# Calculated formation energy, mean nearest-neighbour distance and density of crystals of space group P-4m2

The table below lists the formation energy, mean nearest-neighbour distance and density of 15 crystals of space group P-4m2, which I calculated with LAK in VASP. Note on the mean atomic mass: it follows from the formula and does not depend on the calculations.

| crystal | formation energy (eV/atom) | mean nearest-neighbour distance (Å) | mean atomic mass (u) | density (g/cm³) |
|---|---|---|---|---|
| SiSn2C | 0.70 | 2.3799 | 69.4 | 5.195 |
| TaSiC2 | 0.17 | 1.9780 | 58.3 | 7.711 |
| SiGe2Sn | 0.10 | 2.5278 | 73.0 | 4.654 |
| In2PN | −0.17 | 2.3338 | 68.7 | 5.427 |
| GaIn3N4 | −0.27 | 2.1191 | 58.8 | 6.501 |
| GaInSb2 | −0.29 | 2.7787 | 107.0 | 5.208 |
| B2PN | −0.31 | 1.7492 | 16.7 | 3.123 |
| Ga2PN | −0.38 | 2.1310 | 46.1 | 4.783 |
| Al2AsN | −0.64 | 2.1044 | 35.7 | 3.725 |
| Al2PN | −0.85 | 2.0718 | 24.7 | 2.745 |
| Zn2SeO | −1.21 | 2.2066 | 56.4 | 5.467 |
| NbAlO4 | −2.84 | 1.9189 | 30.6 | 4.973 |
| ScNbO4 | −3.22 | 2.0396 | 33.6 | 5.066 |
| LuTaO4 | −3.40 | 2.0671 | 70.0 | 10.257 |
| ZrHfO4 | −3.85 | 2.0649 | 55.6 | 8.063 |

- I obtain the largest mean nearest-neighbour distance for GaInSb2, with 2.7787 Å, and the smallest for B2PN, with 1.7492 Å.
- In general, the mean atomic mass is higher where the mean nearest-neighbour distance is larger, though not in every case.
- For Zn2SeO and LuTaO4, the trend is reversed: Zn2SeO has the larger mean nearest-neighbour distance of the two (2.2066 Å and 2.0671 Å), but the mean atomic mass of Zn2SeO (56.4 u) is lower than that of LuTaO4 (70.0 u).
- For Al2PN and LuTaO4 I obtain nearly equal mean nearest-neighbour distances (2.0718 Å and 2.0671 Å) but distinctly different mean atomic masses, namely 24.7 u and 70.0 u.